Here are the mean nearest-neighbour distance, layer spacing, minimum direct gap and interlayer binding energy of 7 sheets that contain tellurium, as obtained from PBE+D3(BJ) calculations with Quantum ESPRESSO.

\begin{tabular}{lrrrrr}
\hline
crystal & form & mean nearest-neighbour distance (Å) & layer spacing (Å) & minimum direct gap (eV) & binding energy of the two layers (J/m²) \\
\hline
BiSbTe3 & parallel, Te over Te & 3.05 & 11.23 & 0.8 & 0.24 \\
Sb2Te3 & turned 180°, Te over Sb & 3.03 & 10.18 & 0.5 & 0.44 \\
Bi2Te3 & parallel, Te over Te & 3.09 & 11.34 & 1.0 & 0.23 \\
Bi2TeSe2 & parallel, Se over Bi & 2.94 & 10.08 & 0.9 & 0.34 \\
Bi2Te2Se & parallel, Te over Se & 3.05 & 9.94 & 0.6 & 0.44 \\
InTe & parallel, Te over a hollow & 2.82 & 8.69 & 1.1 & 0.30 \\
Sb2Te2Se & parallel, Te over Te & 2.95 & 9.77 & 0.4 & 0.46 \\
\hline
\end{tabular}

Bi2Te3 sits at the low end with an interlayer binding energy of 0.23 J/m², and Sb2Te2Se at the high end with 0.46 J/m². There is a tendency for the minimum direct gap to be smaller where the interlayer binding energy is higher. Bi2TeSe2 has a higher interlayer binding energy than BiSbTe3 (0.34 J/m² vs. 0.24 J/m²), yet the minimum direct gap of Bi2TeSe2 is larger: 0.9 eV vs. 0.8 eV. Of these crystals, 3 contain selenium. Their mean interlayer binding energy is 0.41 J/m², while the others have a mean of 0.30 J/m².